Formation energies of crystals that contain carbon

Calculations with PBE in GPAW supply the formation energies of 7 crystals that contain carbon, which the following table sets side by side. One column, the mean atomic mass, stands apart: the formula determines it, not the calculations.

```
crystal               formation energy (eV/atom)  mean atomic mass (u)
Zr2TaC3 (P-3m1)                          -0.8829                 66.57
CO2 (R32)                                -0.7918                 14.67
Ta2Nb2TeC2S (Pmn2_1)                     -0.2886                 91.42
CaC2 (I4/mmm)                            -0.0665                 21.37
MgNbC2 (P4/mmm)                           0.2054                 35.31
CoAuSe2C2 (Pc)                            0.7687                 72.98
MgGa2C2 (P-6m2)                           0.8026                 37.55
```

The formation energy and the mean atomic mass show no clear relation in this table. Between Zr2TaC3, at -0.8829 eV/atom, and MgGa2C2, at 0.8026 eV/atom, lie the formation energies of all the other crystals.